## Surface energy and mean nearest-neighbour distance across films with (100) faces

Ran 13 films with (100) faces in UPET 0.3.1 with PET-MAD-S 1.6. The table lists the resulting surface energy and mean nearest-neighbour distance.

```
crystal,crystal structure,film,surface energy (J/m²),mean nearest-neighbour distance (Å)
AlIn6(100),C2/m,11.7 Å,0.348,3.0628
ZrTe(100),Pnma,14.8 Å,1.298,2.9069
In5Sb4As(100),I-4m2,7.0 Å,0.511,2.7658
Ag2HgSiTe4(100),I-42m,15.7 Å,0.360,2.6174
VMoGe4(100),P2_1/m,18.9 Å,1.778,2.5588
Cu5Pd(100),C2/m,6.3 Å,1.672,2.5364
PbClF(100),P4/nmm,8.1 Å,0.325,2.5240
Ga3Sb2As(100),Imm2,8.6 Å,0.578,2.5120
BaSrF4(100),P4/nmm,8.4 Å,0.557,2.4908
Al5As3P2(100),I-4m2,5.9 Å,0.943,2.3820
NiGe(100),Pnma,8.0 Å,1.891,2.3464
Sr2TiSnO6(100),I4/m,11.3 Å,1.275,2.0469
HfMoO5(100),Pmn2_1,7.7 Å,0.349,1.8530
```

Surface energy shows no clear dependence on mean nearest-neighbour distance in these rows.